## Films with (11-20) faces: electron affinity, band gap and ionisation energy

The electron affinity, band gap and ionisation energy of 14 films with (11-20) faces follow. They were calculated with CP2K 2026.2, using PBE+D3(BJ). The geometries come from an earlier relaxation with PBEsol.

| crystal | crystal structure | film | electron affinity (eV) | band gap (eV) | ionisation energy (eV) |
|---|---|---|---|---|---|
| AlBN2(11-20) | P3m1 | 7.1 Å | 2.51 | 2.4 | 4.9 |
| ZnCdHgTe3(11-20) | P3m1 | 9.0 Å | 3.64 | 1.4 | 5.1 |
| NaLiCl2(11-20) | R-3m | 11.3 Å | 1.78 | 4.7 | 6.5 |
| Al4SbAsP2(11-20) | R3m | 10.0 Å | 4.61 | 0.4 | 5.0 |
| GaIn2As3(11-20) | P3m1 | 6.3 Å | 4.43 | 0.4 | 4.8 |
| ZnS(11-20) | wurtzite | 5.7 Å | 3.37 | 2.9 | 6.2 |
| MgZn2O3(11-20) | P3m1 | 6.5 Å | 3.91 | 1.9 | 5.8 |
| In5Sb2As3(11-20) | R3m | 6.6 Å | 4.46 | 0.3 | 4.8 |
| La2SeO2(11-20) | P-3m1 | 4.0 Å | 1.91 | 2.5 | 4.4 |
| Cd2AsCl(11-20) | R3m | 8.8 Å | 4.17 | 0.9 | 5.1 |
| In2SbAs(11-20) | R3m | 8.9 Å | 3.81 | 0.8 | 4.6 |
| GaIn2N3(11-20) | P3m1 | 6.8 Å | 4.53 | 0.8 | 5.3 |
| ZnSiCS(11-20) | R3m | 9.9 Å | 3.85 | 1.0 | 4.9 |
| Mg2AsI(11-20) | R3m | 8.8 Å | 3.83 | 1.4 | 5.2 |

The largest electron affinity belongs to Al4SbAsP2(11-20), at 4.61 eV. The smallest electron affinity belongs to NaLiCl2(11-20), at 1.78 eV. In most cases a larger electron affinity goes with a smaller band gap. This is a tendency, not a law.

An exception: MgZn2O3(11-20) has a larger electron affinity than In2SbAs(11-20) (3.91 eV against 3.81 eV). Its band gap is larger all the same (1.9 eV against 0.8 eV). GaIn2N3(11-20) is also an exception. Its electron affinity is larger than that of GaIn2As3(11-20), 4.53 eV against 4.43 eV. Yet its band gap is larger: 0.8 eV against 0.4 eV. Of the crystals listed, 6 contain arsenic. Mean electron affinity: 4.22 eV. Mean for the remainder: 3.19 eV.